Values of density of states near the Fermi level and work function for 7 films with (110) faces that contain nickel are given below. They were calculated with SIESTA at the vdW-DF-cx level. All structures had first been relaxed using PBEsol.

```
crystal,crystal structure,film,DOS within 0.2 eV of the Fermi level (states/eV per atom),work function (eV)
FeNi(110),–,"9 Å, Fe at the surface",0.84,4.4
Fe3Co2Ni5(110),–,"9 Å, Co at the surface",1.03,4.5
Zn2NiPt(110),Pmmm,10.7 Å,0.38,4.6
Fe3Ni5Cu2(110),–,"9 Å, Cu at the surface",0.76,4.7
Al2NiRu(110),P4/mmm,6.3 Å,0.48,4.7
Fe3Ni5Ru2(110),–,"9 Å, Ru at the surface",1.49,4.8
BeNi(110),CsCl type,5.5 Å,0.42,5.1
```

For BeNi(110) the work function is 5.1 eV, the largest value here. For FeNi(110) it is 4.4 eV, the smallest value. Knowing the density of states near the Fermi level of a crystal here says little about its work function. Averaged over the 4 crystals that contain iron, the work function is 4.6 eV. Over the remaining crystals it is 4.8 eV.